For 10 crystals of space group C222, the bulk modulus, Young's modulus, formation energy and maximum zone-centre phonon frequency without LO shift were calculated in UPET with PET-OMat-S, and the table collects the results.

```
crystal,bulk modulus (GPa),Young's modulus (GPa),formation energy (eV/atom),"max. phonon at Γ, no LO shift (cm⁻¹)"
Ta2WSi6,195,329.9,-0.401,415.6
ZrTaNb2Si8,160,283.2,-0.517,411.4
ZnNiSn8,47,42.0,-0.031,175.1
AuPdSn8,50,42.4,-0.169,147.3
W2MoSi6,207,318.6,-0.327,414.2
AgPdSn8,45,32.5,-0.111,145.1
CuPdSn8,47,41.7,-0.118,155.1
TiNb2Si6,161,283.9,-0.539,390.2
Si2Ge3Sn,60,100.7,0.066,372.2
ZnPtSn8,46,40.3,-0.116,151.4
```

Si2Ge3Sn had the highest formation energy, 0.066 eV/atom, and TiNb2Si6 the lowest, -0.539 eV/atom. As a tendency, crystals with a higher bulk modulus showed a lower formation energy. Si2Ge3Sn and ZnPtSn8 went against this. Si2Ge3Sn had the higher bulk modulus, 60 GPa against 46 GPa, but its formation energy, 0.066 eV/atom, was higher than the -0.116 eV/atom of ZnPtSn8. Along CuPdSn8 -0.118 eV/atom, AgPdSn8 -0.111 eV/atom, AuPdSn8 -0.169 eV/atom, with one element stepping down its group, the formation energy went up at some steps and down at others. Across the table, the 6 crystals that contain tin had a mean formation energy of -0.080 eV/atom, and the others one of -0.446 eV/atom.